**Calculated defect formation energy and outward shift of the neighbours for point defects in crystals that contain phosphorus**

This brief covers 11 point defects in crystals that contain phosphorus. For each, it gives defect formation energy and outward shift of the neighbours. The values come from PBE calculations run in the unnamed code.

```
crystal      crystal structure                                                                 defect  defect formation energy (eV)  mean outward shift of neighbours (Å)
FePTe3                       –                              P-on-Te antisite, sheet, cell of 30 atoms                           0.0                                -0.095
TaNb3AsP3                 Pmm2             Ta-on-Nb antisite (next to 2 As and 4 P), cell of 32 atoms                           0.2                                -0.001
MoP                    WC type                                           Mo vacancy, cell of 35 atoms                           0.8                                -0.043
Ga4In3As2P5                 Cm                      As-on-Ga antisite (site 2 of 4), cell of 28 atoms                           2.0                                 0.117
Zr2As3P                     Pm                             As vacancy (site 5 of 6), cell of 23 atoms                           2.3                                 0.015
GaInAsP                   C222  In vacancy, −2.4% biaxial strain in the (110) plane, cell of 31 atoms                           3.0                                -0.363
Ga4AsP3                   Amm2                              P vacancy (site 2 of 2), cell of 31 atoms                           3.3                                -0.126
Al2GaIn2P5                  Pm                      Al-on-P antisite (site 6 of 10), cell of 40 atoms                           3.3                                 0.107
AlGa3P4                   Amm2                             P vacancy (next to 4 Ga), cell of 31 atoms                           3.4                                -0.156
NbP                     I4_1md                                     P-on-Nb antisite, cell of 36 atoms                           6.2                                 0.011
Sc5PN4                    R-3m                             Sc vacancy (site 3 of 3), cell of 29 atoms                           6.2                                 0.162
```

No clear trend links the outward shift of the neighbours to the defect formation energy here. No crystal here exceeds the Sc vacancy in Sc5PN4 in outward shift of the neighbours, at 0.162 Å. None falls below the In vacancy in GaInAsP, at -0.363 Å. Defects are treated as neutral. The reference for exchanged atoms is the pure elements.